Worked example: mean nearest-neighbour distance and surface energy of films that contain gold

Consider 13 films that contain gold. For each of them, mean nearest-neighbour distance and surface energy were calculated with PET-OMat-S, using UPET, and the results are collected in the table.

```
crystal          crystal structure    film  mean nearest-neighbour distance (Å)  surface energy (J/m²)
CuAuSn(100)                 I4/mmm   8.1 Å                                 2.68                  0.754
Zn5Au(10-10)                 P-62m  12.4 Å                                 2.66                  0.755
NiAuSb2(11-20)               P-3m1   4.2 Å                                 2.54                  0.555
Cu2Au(11-20)             CdI2 type   5.6 Å                                 2.48                  1.193
FeAuTe2(10-10)               P-3m1   3.6 Å                                 2.69                  0.272
CrAu4(110)                    I4/m   9.3 Å                                 2.80                  1.042
NaAuTe(11-20)             P6_3/mmc   4.7 Å                                 2.77                  0.137
AuPd2Sn2(11-20)               P3m1   8.9 Å                                 2.71                  0.704
AlAu(010)                   P2_1/m   7.0 Å                                 2.53                  0.963
CuAuSb2(10-10)               P-3m1   3.7 Å                                 2.67                  0.282
AuSnBi(11-20)                 P3m1   4.2 Å                                 2.80                  0.425
AgAu(10-11)                   R-3m  10.1 Å                                 2.88                  0.783
Ag8Au(110)                  I4/mmm   6.1 Å                                 2.90                  0.820
```

Reading down the column, Ag8Au(110) has the largest mean nearest-neighbour distance, 2.90 Å, and Cu2Au(11-20) the smallest, 2.48 Å. Comparing mean nearest-neighbour distance with surface energy row by row, no consistent pattern appears.